## Worked example: band gap, density and mean nearest-neighbour distance of crystals that contain titanium

Using VASP at the PBEsol level, we computed the band gap, density and mean nearest-neighbour distance of 13 crystals that contain titanium. The table collects these results. No calculation is behind the mean atomic mass. The formula of each crystal determines it.

```
crystal     structure  mean atomic mass (u)  band gap (eV)  density (g/cm³)  mean nearest-neighbour distance (Å)
TiTaNb2Re4     P2_1/m                144.93          0.000             15.4                                2.698
Zr3TiSe8         Pmm2                 79.44          0.232              5.1                                2.554
TiNb2Si2       P4/mbm                 57.97          0.000              6.3                                2.504
TiNbCo8W2        P3m1                 81.66          0.000             11.5                                2.432
HfTiS4            I-4                 59.10          1.625              3.8                                2.278
Ba2CeTiO6      P4/mmm                 55.86          2.093              6.2                                2.205
TiTa3NbC5         R3m                 74.37          0.000             11.5                                2.202
ZrTi2Nb3N6       P3m1                 45.81          0.000              7.4                                2.158
TiTa2W2C5      I4/mmm                 83.75          0.000             13.3                                2.143
SrCaTi2O6      P4/mmm                 31.94          1.831              4.6                                2.094
ZrTi3S4O4          Cm                 35.59          1.026              3.1                                2.024
BaSr2TiWO8        R3m                 51.71          3.458              5.5                                1.953
Ti3Si3N8           Pm                 24.28          1.552              3.4                                1.786
```

Split the table into the 4 crystals that contain oxygen and the rest. The mean band gap is 2.102 eV in the first group and 0.379 eV in the second. In most cases, the crystal with the larger band gap has the lower density. Compare BaSr2TiWO8 with ZrTi3S4O4. Although BaSr2TiWO8 has the larger band gap of the two (3.458 eV against 1.026 eV), its density of 5.5 g/cm³ is higher than the 3.1 g/cm³ of ZrTi3S4O4. Keep in mind that these calculations say nothing about whether every one of these crystals can actually be made. Some are known only from calculations.